## Transverse speed of sound, elastic constant C33, volume per atom and Poisson's ratio for a set of crystals of space group R-3m

The following 12 crystals of space group R-3m were calculated with LDA in the unnamed plane-wave code, and the table gives their transverse speed of sound, elastic constant C33, volume per atom and Poisson's ratio.

| crystal | transverse speed of sound (km/s) | C33 (GPa) | volume per atom (Å³) | Poisson's ratio |
|---|---|---|---|---|
| Li2BrCl | 2.8 | 69.04 | 17.0 | 0.2311 |
| Sn2SeS3 | 2.3 | 93.04 | 23.2 | 0.2402 |
| NaCoO2 | 4.4 | 244.35 | 8.9 | 0.2492 |
| Y2ScInN4 | 4.2 | 356.99 | 12.7 | 0.2530 |
| Sc3In2N5 | 4.5 | 392.78 | 11.4 | 0.2547 |
| LiCoO2 | 4.3 | 239.44 | 7.6 | 0.2629 |
| Na2BrCl | 2.3 | 43.93 | 22.3 | 0.2683 |
| Tl4C3 | 1.7 | 117.60 | 18.3 | 0.3247 |
| LaCo2Ge | 2.3 | 151.91 | 16.8 | 0.3348 |
| Sc4C3 | 3.5 | 191.99 | 15.2 | 0.3547 |
| Cu2BrCl | 1.6 | 98.07 | 16.2 | 0.4120 |
| Ag2BrCl | 1.3 | 71.78 | 20.5 | 0.4237 |

The largest volume per atom in the table belongs to Sn2SeS3 (23.2 Å³), the smallest to LiCoO2 (7.6 Å³). A higher elastic constant C33 mostly goes with a smaller volume per atom in this set. A counterexample is Sn2SeS3 against Li2BrCl: its elastic constant C33 is higher (93.04 GPa against 69.04 GPa), but its volume per atom of 23.2 Å³ is larger than the 17.0 Å³ of Li2BrCl. One more exception is given by Y2ScInN4 and LiCoO2. Although the elastic constant C33 of Y2ScInN4 is higher (356.99 GPa compared with 239.44 GPa), the volume per atom of Y2ScInN4 is larger (12.7 Å³ compared with 7.6 Å³).